Quantum ESPRESSO calculations at the PBEsol level were carried out for 12 films that contain hydrogen, and the resulting ionisation energy and band gap are tabulated below.

| crystal | crystal structure | film | ionisation energy (eV) | band gap (eV) |
|---|---|---|---|---|
| CsKH2(001) | – | 11 Å, Cs at the surface | 2.05 | 1.4 |
| BaH2(010) | Pnma | 8.2 Å | 3.63 | 2.5 |
| Ca2OsH6(111) | Fm-3m | 16.5 Å | 3.89 | 2.7 |
| Ba2HF3(11-20) | R3m | 8.7 Å | 4.07 | 3.3 |
| CaH2(010) | Pnma | 8.8 Å | 4.27 | 3.0 |
| Ge4H(111) | – | 13 Å, H-capped, H at the surface | 4.40 | 0.3 |
| BaHCl(100) | P4/nmm | 6.5 Å | 4.42 | 3.1 |
| BaPbH6(11-20) | R-3m | 3.6 Å | 4.45 | 0.9 |
| Na4H2ICl(11-20) | – | 7 Å, I at the surface | 5.27 | 3.3 |
| ScZn2Te3H(11-20) | P-6m2 | 3.9 Å | 5.57 | 0.7 |
| Rb2CaH3Br(001) | – | 15 Å, Br at the surface | 5.80 | 3.4 |
| AgHF2(11-20) | R-3m | 5.6 Å | 5.93 | 2.0 |

The values in the table give no indication of a clear link between the ionisation energy and the band gap. Of all entries, the band gap is largest for Rb2CaH3Br(001) (3.4 eV) and smallest for Ge4H(111) (0.3 eV).